For 10 crystals that contain nitrogen, the table gives the electronic permittivity, static permittivity, volume per atom and band gap, all calculated in the unnamed code at the r2SCAN+D3(BJ)-ATM level.

| crystal | structure | electronic relative permittivity | static relative permittivity | volume per atom (Å³) | band gap (eV) |
|---|---|---|---|---|---|
| BN | wurtzite | 4.457 | 7 | 5.870 | 5.74 |
| AlN | wurtzite | 4.190 | 8 | 10.332 | 4.94 |
| MgGeN2 | I-42d | 4.707 | 9 | 11.644 | 3.24 |
| Zr2TiZn3N6 | P31m | 8.600 | 53 | 11.675 | 2.05 |
| Ag2AsPN4 | I-4 | 5.978 | 11 | 11.783 | 1.70 |
| Hf3Ge3N8 | Imm2 | 7.770 | 27 | 11.902 | 1.26 |
| Zr3Ge3N8 | Imm2 | 8.244 | 31 | 12.159 | 1.16 |
| CaAlNO | Pmc2_1 | 3.922 | 9 | 13.200 | 2.33 |
| ZrTi3N4O2 | Amm2 | 7.130 | 25 | 14.913 | 1.06 |
| ZrTiN2O | I4mm | 6.458 | 23 | 15.829 | 1.37 |

There is a general tendency here: the volume per atom is mostly smaller where the band gap is larger. Compare CaAlNO with Ag2AsPN4. Although the band gap of CaAlNO is larger (2.33 eV against 1.70 eV), its volume per atom is larger, at 13.200 Å³ against 11.783 Å³.

A further case is ZrTiN2O compared with Zr3Ge3N8. With 1.37 eV against 1.16 eV, the band gap of ZrTiN2O is larger, yet its volume per atom is larger: 15.829 Å³ for ZrTiN2O and 12.159 Å³ for Zr3Ge3N8. On average, the volume per atom is 14.647 Å³ for the 3 crystals that contain oxygen and 10.766 Å³ for the rest. At 15.829 Å³, the volume per atom of ZrTiN2O is the largest volume per atom here. The smallest volume per atom is that of BN, at 5.870 Å³.